Calculated mean nearest-neighbour distance, density and minimum direct gap for crystals of three elements

For 12 crystals of three elements, the mean nearest-neighbour distance, density and minimum direct gap were calculated with r2SCAN in VASP 6.6.1 and are given in the table.

| crystal | structure | mean nearest-neighbour distance (Å) | density (g/cm³) | minimum direct gap (eV) |
|---|---|---|---|---|
| HgPb2Se3 | P-3m1 | 2.9891 | 8.636 | 0.8 |
| Ca2AuP | Heusler | 3.0887 | 5.639 | 0.7 |
| HfSi3C4 | P3m1 | 1.9309 | 5.540 | 1.6 |
| CdSe3C | R-3c | 2.0461 | 5.084 | 1.0 |
| Ga5As4P | R3m | 2.4220 | 5.079 | 1.1 |
| MgZnO2 | Cmmm | 1.9464 | 4.092 | 2.6 |
| LiZnP | half-Heusler | 2.4693 | 3.700 | 2.2 |
| Ti3SiC4 | P-43m | 1.9642 | 3.660 | 1.0 |
| KAgCl2 | P-3m1 | 2.8818 | 3.540 | 3.2 |
| Sr2CaS3 | P-3m1 | 2.9513 | 3.298 | 3.4 |
| BeSiN2 | I-42d | 1.7492 | 3.240 | 4.2 |
| SiCO4 | I4_1md | 1.4106 | 3.046 | 5.9 |

The density mostly decreases as the minimum direct gap increases. This does not hold for HfSi3C4 and Ti3SiC4. The minimum direct gap of HfSi3C4 is larger, 1.6 eV against 1.0 eV, while its density is higher, 5.540 g/cm³ against 3.660 g/cm³. The highest density in the table is found for HgPb2Se3 (8.636 g/cm³), the lowest for SiCO4 (3.046 g/cm³).